# Calculated formation energy, lattice parameter a and density of crystals with the cubic Laves structure

We begin with a table of 15 crystals with the cubic Laves structure and their formation energy, lattice parameter a and density. The values come from calculations with PBE, carried out in GPAW. The mean atomic mass in the table is not a result of the calculations. It follows directly from the formula.

| crystal | mean atomic mass (u) | formation energy (eV/atom) | a (Å) | density (g/cm³) |
|---|---|---|---|---|
| YNi2 | 69 | -0.435 | 7.1795 | 7.41 |
| ZrAl2 | 48 | -0.542 | 7.5218 | 4.53 |
| ZrNi2 | 70 | -0.434 | 6.9630 | 8.21 |
| Ru2W | 129 | 0.345 | 7.1021 | 14.31 |
| MgZn2 | 52 | -0.126 | 7.3652 | 5.16 |
| Hg2Pb | 203 | 0.077 | 8.7096 | 12.23 |
| HfAl2 | 77 | -0.443 | 7.4769 | 7.39 |
| HfV2 | 93 | 0.032 | 7.3313 | 9.45 |
| MgCu2 | 50 | -0.151 | 7.0582 | 5.72 |
| Ru2Mo | 99 | 0.311 | 7.1081 | 11.03 |
| Au2Pb | 200 | -0.083 | 8.1337 | 14.84 |
| In2Pb | 146 | 0.059 | 8.8934 | 8.25 |
| CaAl2 | 31 | -0.333 | 8.0247 | 2.42 |
| ZrTa2 | 151 | 0.076 | 7.8757 | 12.32 |
| Co2Mo | 71 | 0.031 | 6.6317 | 9.74 |

Crystals with a higher formation energy tend to have a higher density as well. An exception is Ru2Mo. Its formation energy (0.311 eV/atom) is higher than that of Au2Pb (-0.083 eV/atom), while its density (11.03 g/cm³) is lower than that of Au2Pb (14.84 g/cm³). MgZn2 and YNi2 also go against the tendency. MgZn2 has the higher formation energy of the two, -0.126 eV/atom compared with -0.435 eV/atom, but its density of 5.16 g/cm³ is lower than the 7.41 g/cm³ of YNi2. If we take the 3 crystals that contain aluminium, their mean formation energy is -0.439 eV/atom. For the remaining crystals it is -0.025 eV/atom.